# Films that contain silver compared by maximum atomic spin moment and surface energy

The table below lists the maximum atomic spin moment and surface energy of 6 films that contain silver, all calculated with PBEsol in GPAW.

```
crystal	crystal structure	film	max. spin moment of an atom (μB)	surface energy (J/m²)
NiAg(110)	CsCl type	17.0 Å	0.49	1.48
CoAg(11-20)	R-3m	8.0 Å	1.82	1.41
Al2CoAg(110)	P4mm	6.8 Å	0.00	1.24
TiAg2Au(110)	P4/mmm	9.5 Å	0.83	1.16
Mn2AgPdAs2(001)	P-4m2	13.0 Å	3.92	0.75
CrAgTeSe(11-20)	R3m	4.3 Å	2.94	0.28
```

As a rule of thumb, the maximum atomic spin moment runs against the surface energy here. A crystal whose surface energy is higher mostly has a maximum atomic spin moment that is smaller. One exception is NiAg(110). Its surface energy of 1.48 J/m² is higher than the 1.24 J/m² of Al2CoAg(110), but its maximum atomic spin moment, at 0.49 μB, is larger than that of Al2CoAg(110), at 0.00 μB. The surface energy ranges from 0.28 J/m² for CrAgTeSe(11-20) up to 1.48 J/m² for NiAg(110).